## Calculated band gaps of crystals of space group Pm

We calculate the band gaps of 6 crystals of space group Pm with PBE+D3(BJ) in VASP 6.6.1, and the table below gives the results. All structures have already been relaxed with PBE, and we use them as they are. The mean atomic mass does not come from the calculations: it follows from the formula.

| crystal | mean atomic mass (u) | band gap (eV) |
|---|---|---|
| In3SbAs2 | 103 | 0.00 |
| GaIn2BP4 | 54 | 0.21 |
| Ga3SbAs2 | 80 | 0.00 |
| BaHgSeO | 108 | 0.00 |
| Si3Ge3N8 | 30 | 2.95 |
| Al3SbAs2 | 59 | 0.89 |

In most cases, a larger band gap goes with a lower mean atomic mass. The tendency does not hold for Al3SbAs2 and GaIn2BP4. Although Al3SbAs2 has the larger band gap of the two, 0.89 eV against 0.21 eV, its mean atomic mass of 59 u is higher than the 54 u of GaIn2BP4. With PBE+D3(BJ), calculated band gaps tend to fall below measured values.